# Worked example: mean nearest-neighbour distance and band gap of sheets that contain selenium

Here we look at 7 sheets that contain selenium. For each one, the mean nearest-neighbour distance and band gap were calculated with PW91, using GPAW 26.7.0.

```
crystal  mean nearest-neighbour distance (Å)  band gap (eV)
VWSe4                                   2.52           0.00
TaWSe4                                  2.58           0.00
MoSeS                                   2.46           1.51
In2SeS                                  2.61           1.54
WSeS                                    2.47           1.68
Ga2SeS                                  2.43           1.98
Al2SeS                                  2.40           2.04
```

Broadly speaking, where the mean nearest-neighbour distance is larger, the band gap is smaller. Compare In2SeS with VWSe4. Although In2SeS has the larger mean nearest-neighbour distance of the two (2.61 Å and 2.52 Å), its band gap of 1.54 eV is larger than the 0.00 eV of VWSe4. The 3 crystals that contain tungsten have a mean band gap of 0.56 eV, while the rest have a mean of 1.77 eV.